Screening of point defects in crystals that contain zinc: maximum gap near the Fermi level, change in volume per atom and distance to the site's neighbours

Calculations with r2SCAN in the unnamed plane-wave code provided the maximum gap near the Fermi level, change in volume per atom and distance to the site's neighbours of 18 point defects in crystals that contain zinc, which are presented in the following table.

| crystal | crystal structure | defect | max. gap near the Fermi level (eV) | change in volume (%) | mean distance to neighbours (Å) |
|---|---|---|---|---|---|
| La2Zn2SbAsO2 | P4mm | Al-doped, cell of 32 atoms | 0.312 | 0.31 | 2.810 |
| MgZnO2 | P-4m2 | Ga-doped, cell of 32 atoms | 2.375 | 0.95 | 1.884 |
| Zn4Cd2Te3S3 | Cm | P-doped, cell of 36 atoms | 1.039 | -2.21 | 2.340 |
| ZnSnO3 | R-3 | Fe-doped, cell of 40 atoms | 1.070 | -1.52 | 1.969 |
| ZnCdHgS3 | Cm | Se-doped, cell of 36 atoms | 1.058 | 0.72 | 2.624 |
| ZnGeP2 | I-42d | Si-doped, cell of 32 atoms | 1.085 | 0.43 | 2.380 |
| ZnO | zinc blende | 6.25% Pb | 1.575 | 3.64 | 2.315 |
| ZnCdTe2 | R3m | 14.3% Al | 1.304 | -0.30 | 2.654 |
| ZnAlGaSe4 | I-4 | In-doped, cell of 35 atoms | 2.451 | 1.10 | 2.588 |
| Zn2CdS3 | I-4m2 | As-doped, cell of 30 atoms | 1.243 | 0.86 | 2.507 |
| Zn2SeS | Pmn2_1 | Br-doped, cell of 32 atoms | 1.996 | 3.49 | 2.686 |
| ZnCu2GeS4 | Pmn2_1 | Ga-doped, cell of 32 atoms | 0.998 | 0.07 | 2.280 |
| Zn5CdTe6 | Cm | S-doped, cell of 24 atoms | 1.282 | -2.85 | 2.425 |
| ZnIn2Se4 | I-4 | 25% Cd, +0.75% biaxial strain in the (001) plane | 1.491 | -0.56 | 2.635 |
| ZnP2 | Pna2_1 | Sb-doped, cell of 24 atoms | 1.312 | 3.03 | 2.525 |
| ZnS | wurtzite | 5.56% Te | 2.510 | 2.28 | 2.562 |
| Mg3Zn2O5 | Immm | In-doped, cell of 50 atoms | 3.092 | 2.61 | 2.190 |
| InGaZnO4 | R3m | As-doped, cell of 28 atoms | 1.520 | 0.87 | 2.247 |

Within this set, the maximum gap near the Fermi level offers no reliable guide to the distance to the site's neighbours. The distance to the site's neighbours ranges from 1.884 Å for Ga-doped MgZnO2 to 2.810 Å for Al-doped La2Zn2SbAsO2.